For 10 films that contain molybdenum, density of states near the Fermi level and work function were calculated with PW91, using SIESTA. The results are collected below. Structure relaxation had been done beforehand with PBEsol.

| crystal | crystal structure | film | DOS within 0.2 eV of the Fermi level (states/eV per atom) | work function (eV) |
|---|---|---|---|---|
| MoGe2(001) | Pnma | 4.3 Å | 0.78 | 3.8 |
| HfMoN2(11-20) | P-6m2 | 3.6 Å | 0.60 | 2.9 |
| NbMoN2(11-20) | P-6m2 | 8.8 Å | 0.40 | 3.9 |
| WMoO4(100) | Cmmm | 7.0 Å | 0.48 | 5.6 |
| IrMo(11-20) | WC type | 5.5 Å | 1.12 | 4.2 |
| WMo(100) | Cmmm | 9.4 Å | 0.96 | 3.5 |
| NbWMoSi6(100) | Fmm2 | 9.1 Å | 0.56 | 4.0 |
| MoB(001) | Cmcm | 7.7 Å | 0.67 | 4.1 |
| FeMo2(11-20) | CdI2 type | 10.9 Å | 0.81 | 4.3 |
| W3Mo2(001) | C2/m | 14.9 Å | 0.68 | 3.4 |

Knowing the work function of a crystal in this table says little about its density of states near the Fermi level. The density of states near the Fermi level ranges from 0.40 states/eV per atom for NbMoN2(11-20) to 1.12 states/eV per atom for IrMo(11-20).